The table below lists the electron affinity and band gap of 7 films that contain copper, all calculated with PBEsol in CP2K. The atomic positions and cell shapes were taken from a relaxation with r2SCAN.

| crystal | crystal structure | film | electron affinity (eV) | band gap (eV) |
|---|---|---|---|---|
| AlInCu2O4(10-10) | P-3m1 | 8.0 Å | 4.6 | 0.24 |
| CaCu2O3(100) | Pmmn | 4.1 Å | 4.5 | 0.30 |
| SrCaCu2P2(11-20) | P-3m1 | 8.0 Å | 2.8 | 0.69 |
| BaCuO2(001) | Cmcm | 8.0 Å | 2.9 | 0.73 |
| LaCuSeO(100) | P4/nmm | 6.0 Å | 2.3 | 0.98 |
| CuAgS(010) | Pnma | 7.9 Å | 3.9 | 1.55 |
| CuSi2N3(110) | Cmc2_1 | 14.2 Å | 2.6 | 2.00 |

Here the two properties run against each other: where the electron affinity is larger, the band gap is usually smaller. An exception appears with CuAgS(010) and SrCaCu2P2(11-20). Although CuAgS(010) has the larger electron affinity (3.9 eV against 2.8 eV), its band gap of 1.55 eV is larger than the 0.69 eV of SrCaCu2P2(11-20).